# Computed density and volume per atom across crystals that contain tungsten

The following table gathers 10 crystals that contain tungsten, together with their density and volume per atom as calculated at the PBE level in GPAW. The column with the mean atomic mass is derived from the formula and does not come from the calculations.

```
crystal    structure  density (g/cm³)  volume per atom (Å³)  mean atomic mass (u)
CdW6SnSe6        P-6            9.925                  21.6                129.14
Na3W5            R32           10.928                  18.8                123.52
W2Mo3           C2/m           13.686                  15.9                131.11
VW3Si4Ge4       Imm2            9.663                  14.4                 83.78
WSi2          P6_222            9.730                  13.7                 80.00
Ni4WMo3        P-6m2           10.865                  13.5                 88.31
Ta3WN2          Imm2           16.046                  13.0                125.78
WMo3N2          Imm2           11.329                  12.2                 83.28
Ni6WMo         P-6m2           10.965                  12.0                 78.99
VWB4           P-6m2            8.722                   8.8                 46.34
```

The volume per atom is largest for CdW6SnSe6, at 21.6 Å³, and smallest for VWB4, at 8.8 Å³. As a rule, though not without exceptions, the crystals whose volume per atom is larger are also those whose mean atomic mass is higher. You can see an exception in VW3Si4Ge4 and Ta3WN2: VW3Si4Ge4 has the larger volume per atom of the two, 14.4 Å³ compared with 13.0 Å³, and still its mean atomic mass (83.78 u) is lower than that of Ta3WN2 (125.78 u).